Below are 8 films with (111) faces. Their density of states near the Fermi level, work function and net spin moment per atom come from calculations with PBEsol in VASP. Before these calculations, the structures had been relaxed with a different method, PBE.

| crystal | crystal structure | film | DOS within 0.2 eV of the Fermi level (states/eV per atom) | work function (eV) | net moment per atom (μB) |
|---|---|---|---|---|---|
| Ni6PtGe(111) | – | 8 Å, Ge at the surface | 1.58 | 5.01 | 0.3 |
| Co(111) | fcc | 10.2 Å | 1.17 | 5.11 | 1.7 |
| MnPt3(111) | Cu3Au type | 11.3 Å | 0.93 | 5.30 | 1.1 |
| Fe(111) | bcc | 6.6 Å | 1.14 | 3.99 | 2.6 |
| Ta9Fe2(111) | – | 10 Å, Fe at the surface | 1.45 | 4.30 | 0.2 |
| Ni3Pt(111) | – | 8 Å, Pt at the surface | 1.75 | 5.31 | 0.6 |
| TiBe3B2(111) | – | 11 Å, Ti at the surface | 0.41 | 3.89 | 0.1 |
| VPt3(111) | Cu3Au type | 13.6 Å | 1.20 | 5.36 | 0.3 |

Fe(111) has the largest net spin moment per atom in the table, at 2.6 μB. TiBe3B2(111) has the smallest net spin moment per atom, at 0.1 μB. For these crystals, the net spin moment per atom does not follow the work function in any clear way.